For 14 crystals that contain vanadium we compute the Debye temperature, density and elastic constant C44 with SevenNet-0, using SevenNet, and collect the results in the table below.

```json
[
  {"crystal": "VFeSb", "structure": "half-Heusler", "elastic Debye temperature (K)": 195.12, "density (g/cm³)": 7.69, "C44 (GPa)": 8.7},
  {"crystal": "Li2V3MnO8", "structure": "R3m", "elastic Debye temperature (K)": 386.26, "density (g/cm³)": 3.81, "C44 (GPa)": 19.0},
  {"crystal": "HfVMnOs", "structure": "F-43m", "elastic Debye temperature (K)": 178.66, "density (g/cm³)": 13.19, "C44 (GPa)": 19.1},
  {"crystal": "YVRu2", "structure": "P4/mmm", "elastic Debye temperature (K)": 258.55, "density (g/cm³)": 8.60, "C44 (GPa)": 22.0},
  {"crystal": "V3Cu2", "structure": "I4/mmm", "elastic Debye temperature (K)": 357.38, "density (g/cm³)": 7.16, "C44 (GPa)": 36.4},
  {"crystal": "VSiC2", "structure": "P3m1", "elastic Debye temperature (K)": 564.91, "density (g/cm³)": 4.00, "C44 (GPa)": 41.9},
  {"crystal": "V6GeSn", "structure": "Pm-3", "elastic Debye temperature (K)": 358.53, "density (g/cm³)": 7.15, "C44 (GPa)": 52.4},
  {"crystal": "VZn3", "structure": "Cu3Au type", "elastic Debye temperature (K)": 319.16, "density (g/cm³)": 7.28, "C44 (GPa)": 56.2},
  {"crystal": "Hf2VCN2", "structure": "P-3m1", "elastic Debye temperature (K)": 365.25, "density (g/cm³)": 11.16, "C44 (GPa)": 65.1},
  {"crystal": "TaVC2", "structure": "P4/mmm", "elastic Debye temperature (K)": 492.89, "density (g/cm³)": 10.38, "C44 (GPa)": 73.8},
  {"crystal": "V6CN2", "structure": "P-31m", "elastic Debye temperature (K)": 530.09, "density (g/cm³)": 5.95, "C44 (GPa)": 90.5},
  {"crystal": "VWC2", "structure": "P-6m2", "elastic Debye temperature (K)": 511.10, "density (g/cm³)": 10.86, "C44 (GPa)": 112.0},
  {"crystal": "Zr3VC4", "structure": "Pm-3m", "elastic Debye temperature (K)": 685.34, "density (g/cm³)": 6.26, "C44 (GPa)": 114.1},
  {"crystal": "VMo7N8", "structure": "P3m1", "elastic Debye temperature (K)": 598.38, "density (g/cm³)": 8.57, "C44 (GPa)": 128.2}
]
```

The table shows a general tendency for the Debye temperature to rise as the elastic constant C44 rises. VZn3 and Li2V3MnO8 depart from the trend. With an elastic constant C44 of 56.2 GPa, VZn3 exceeds Li2V3MnO8 (19.0 GPa), yet the Debye temperature of VZn3, 319.16 K, is lower than that of Li2V3MnO8, 386.26 K. Li2V3MnO8 and HfVMnOs have nearly the same elastic constant C44, 19.0 GPa and 19.1 GPa, yet their Debye temperature differs clearly: 386.26 K against 178.66 K. Averaged over the 3 crystals that contain nitrogen, the elastic constant C44 is 94.6 GPa. For the rest of the table it is 50.5 GPa. Among these crystals, VMo7N8 has the highest elastic constant C44, 128.2 GPa, and VFeSb the lowest, 8.7 GPa.